Volume per atom and density of elemental crystals

This entry collects volume per atom and density for 7 elemental crystals. None of the values is measured: I calculated all of them in the unnamed code with PBE. With PBE, volumes tend to come out slightly larger than measured ones, which makes the densities slightly too low.

\begin{tabular}{lrrr}
\hline
crystal & structure & volume per atom (Å³) & density (g/cm³) \\
\hline
Br & Pmmm & 44.0 & 3.019 \\
Sn & P4/mmm & 36.5 & 5.395 \\
Te & fcc & 28.2 & 7.502 \\
Si & Cmmm & 20.4 & 2.289 \\
Ga & P-6m2 & 19.2 & 6.023 \\
Pd & P-3m1 & 15.3 & 11.515 \\
N & Imma & 9.2 & 2.540 \\
\hline
\end{tabular}

I find the largest volume per atom for Br and the smallest for N, at 44.0 Å³ and 9.2 Å³ respectively. Knowing the volume per atom of a crystal in this table tells little about its density. The density of a crystal is its mean atomic mass in u divided by its volume per atom in Å³, times 1.6605 to give g/cm³.